## Calculated density and volume per atom for crystals that contain zinc

For 10 crystals that contain zinc, the density and volume per atom were calculated with PBEsol+D3(BJ), using VASP, and the results are collected in the following table. The mean atomic mass follows from the formula and is therefore not a calculated result.

| crystal | structure | density (g/cm³) | volume per atom (Å³) | mean atomic mass (u) |
|---|---|---|---|---|
| ZnS | P6_3mc | 4.3 | 18.74 | 49 |
| ZnS | zinc blende | 4.3 | 18.74 | 49 |
| ZnS | wurtzite | 4.3 | 18.74 | 49 |
| ZnSe | zinc blende | 5.5 | 21.73 | 72 |
| BaZn | CsCl type | 5.6 | 30.30 | 101 |
| ZnO | wurtzite | 5.8 | 11.64 | 41 |
| ZnSe | P4/nmm | 6.0 | 20.06 | 72 |
| MgZn2O3 | P-3m1 | 6.0 | 9.39 | 34 |
| ZnO | Cmmm | 6.1 | 11.02 | 41 |
| ZnCu | CsCl type | 9.0 | 11.84 | 64 |

- A tendency can be seen in the table: a larger volume per atom mostly comes with a higher mean atomic mass.
- Compare ZnS (P6_3mc) with ZnCu. The volume per atom is larger for ZnS (P6_3mc) (18.74 Å³, against 11.84 Å³), while the mean atomic mass of ZnS (P6_3mc) is lower (49 u, against 64 u).
- The 3 crystals that contain oxygen have a mean volume per atom of 10.68 Å³, while the others have one of 20.02 Å³.
- The volume per atom is largest for BaZn, at 30.30 Å³, and smallest for MgZn2O3, at 9.39 Å³.